### Mean nearest-neighbour distance and layer spacing of sheets that contain tungsten

In this section I turn to 16 sheets that contain tungsten. Their mean nearest-neighbour distance and layer spacing, as listed below, come from calculations with PBE+D3(BJ) that I carried out in VASP.

```
crystal                  form  mean nearest-neighbour distance (Å)  layer spacing (Å)
WTe2                 3 layers                               2.7474               6.85
WMoTe2Se2            3 layers                               2.6162               6.54
WMoTe3S              2 layers                               2.5638               6.78
TaWSe4               3 layers                               2.5530               6.33
WSe2                 5 layers                               2.5368               6.40
WMoSe4               4 layers                               2.5320               6.39
NbWSe2S2             2 layers                               2.4630               6.10
NbW3Se4S4            2 layers                               2.4592               6.07
W2TeS3               4 layers                               2.4585               6.41
W2SeS3               2 layers                               2.4283               6.19
TaWS4                2 layers                               2.4241               6.01
W2MoSeS5             2 layers                               2.4188               6.12
WS2        parallel, S over W                               2.4089               6.07
TiWMoS6              2 layers                               2.3934               5.92
NbWI2N2              2 layers                               2.3094               6.00
Cu2WS4               2 layers                               2.2607               4.96
```

Looking down the table, I see that the crystals with a larger layer spacing mostly show a larger mean nearest-neighbour distance too. Consider W2TeS3 and TaWSe4. The layer spacing is 6.41 Å for W2TeS3 and 6.33 Å for TaWSe4, so W2TeS3 has the larger layer spacing. Its mean nearest-neighbour distance, however, is smaller: 2.4585 Å, as against 2.5530 Å.

Likewise, W2MoSeS5 has a larger layer spacing than NbW3Se4S4, at 6.12 Å against 6.07 Å, while its mean nearest-neighbour distance of 2.4188 Å is nonetheless smaller than the value of 2.4592 Å for NbW3Se4S4. The largest mean nearest-neighbour distance in the table belongs to WTe2 and the smallest to Cu2WS4.